This page collects calculated outward shift of the neighbours and defect formation energy for 14 point defects in crystals that contain aluminium. The calculations used MACE-MPA-0 as implemented in MACE 0.3.16.

| crystal | crystal structure | defect | mean outward shift of neighbours (Å) | defect formation energy (eV) |
|---|---|---|---|---|
| Al2PN | P3m1 | P-on-Al antisite (3-fold site), cell of 36 atoms | 0.487 | 3.161 |
| Ti2AlCu | P4/mmm | Cu vacancy, cell of 31 atoms | −0.002 | 1.963 |
| LiAlNi4Se8 | F-43m | Se vacancy (next to 1 Al and 3 Ni), cell of 27 atoms | 0.577 | 1.273 |
| Al2NiRh | P4/mmm | Ni-on-Rh antisite, cell of 32 atoms | −0.029 | 0.953 |
| AlPt3 | P4/mbm | Pt vacancy (site 2 of 3), cell of 31 atoms | −0.049 | 1.509 |
| Al4TeSeS2 | – | Te vacancy, sheet, cell of 31 atoms | −0.332 | 1.918 |
| Zn2Al3InO8 | Cm | O vacancy (site 2 of 8), cell of 27 atoms | 0.124 | 5.391 |
| LiYAlSi2 | Imm2 | Al vacancy, cell of 34 atoms | −0.065 | 1.347 |
| Al5In3N8 | P3m1 | N vacancy (site 1 of 8), cell of 47 atoms | −0.041 | 3.646 |
| AlGa3GeO8 | Cm | O vacancy (site 4 of 8), cell of 25 atoms | −0.117 | 4.487 |
| AlGa2In2P5 | Cm | Ga-on-P antisite (next to 2 Al, 1 Ga and 1 In), cell of 30 atoms | 0.052 | 1.628 |
| Al2GaInO6 | Cm | In-on-Al antisite (site 1 of 2), cell of 30 atoms | 0.235 | 4.296 |
| AlAg6Sn | Pmm2 | Ag vacancy (site 3 of 4), cell of 31 atoms | −0.052 | 0.520 |
| Ga3AlN4 | Pm | N vacancy (site 1 of 4), cell of 31 atoms | −0.075 | 4.508 |

The outward shift of the neighbours and the defect formation energy show no clear relation in this table. At the two ends of the defect formation energy range are the O vacancy in Zn2Al3InO8, with 5.391 eV, and the Ag vacancy in AlAg6Sn, with 0.520 eV.